Crystals that contain tellurium: minimum direct gaps

Using WC in GPAW, the minimum direct gaps were calculated for 14 crystals that contain tellurium, and the results are tabulated below. The geometries used were relaxed with r2SCAN in advance. The mean atomic mass is not a calculated result but follows from the formula.

```
crystal	structure	mean atomic mass (u)	minimum direct gap (eV)
BeTe	zinc blende	68.31	3.530
Zn3BeTe4	P-43m	89.44	1.641
Mg5HgTe6	Cm	90.64	1.552
MgZn2Te3	Imm2	89.64	1.404
Zn4TeSe2S	I-42m	72.39	1.227
TiRuTe	half-Heusler	92.18	1.173
Zn5HgTe6	Cm	107.76	0.720
InTlTe2	I4/mcm	143.60	0.611
ZnCdTe2	P3m1	108.25	0.595
GeSnTeSe	R3m	99.48	0.428
ScGe4Bi3Te10	Pm	124.36	0.428
GeTe	rock salt	100.11	0.312
Cd6HgTe6Se	Cm	122.83	0.233
Sc2GeTe4	I-4m2	96.13	0.191
```

As a tendency, a higher mean atomic mass goes with a smaller minimum direct gap. InTlTe2 and Sc2GeTe4 run against this: InTlTe2 has the higher mean atomic mass (143.60 u against 96.13 u), yet its minimum direct gap is larger, 0.611 eV against 0.191 eV.

Such calculations cannot confirm that all of these crystals can be made. Some have so far existed only on paper.